Computed band gap, effective hole mass and effective electron mass of crystals of space group Fm-3m

This table covers 8 crystals of space group Fm-3m. Their band gap, effective hole mass and effective electron mass were obtained from calculations with mBJ in VASP 6.6.1. All structures had been relaxed with r2SCAN prior to the calculations reported here. The mean atomic mass is given by the composition alone and requires no calculation of the crystal.

| crystal | band gap (eV) | hole mass (mₑ) | mean atomic mass (u) | electron mass (mₑ) |
|---|---|---|---|---|
| Cs3Bi | 1.1 | 0.9 | 151.93 | 0.204 |
| Sr6BiAsN2 | 1.0 | 0.3 | 83.76 | 0.299 |
| ZrSnPb2O6 | 3.7 | 0.7 | 72.03 | 0.345 |
| Cs3As | 1.4 | 1.0 | 118.41 | 0.439 |
| Cs3Sb | 1.6 | 1.0 | 130.12 | 0.483 |
| Sr2ZrHfO6 | 4.7 | 1.5 | 54.09 | 0.605 |
| Tl2SnCl6 | 3.2 | 1.3 | 82.24 | 0.654 |
| Cs2TeCl6 | 3.2 | 3.2 | 67.35 | 0.997 |

Crystals with a larger effective electron mass generally have a larger effective hole mass as well. One departure from the trend concerns Sr6BiAsN2 and Cs3Bi. The effective electron mass is 0.299 mₑ for Sr6BiAsN2 and 0.204 mₑ for Cs3Bi, while the effective hole mass is 0.3 mₑ and 0.9 mₑ respectively, so the effective hole mass of Sr6BiAsN2 is smaller. Among the crystals listed, Cs2TeCl6 has the largest effective hole mass, at 3.2 mₑ, and Sr6BiAsN2 the smallest effective hole mass, at 0.3 mₑ.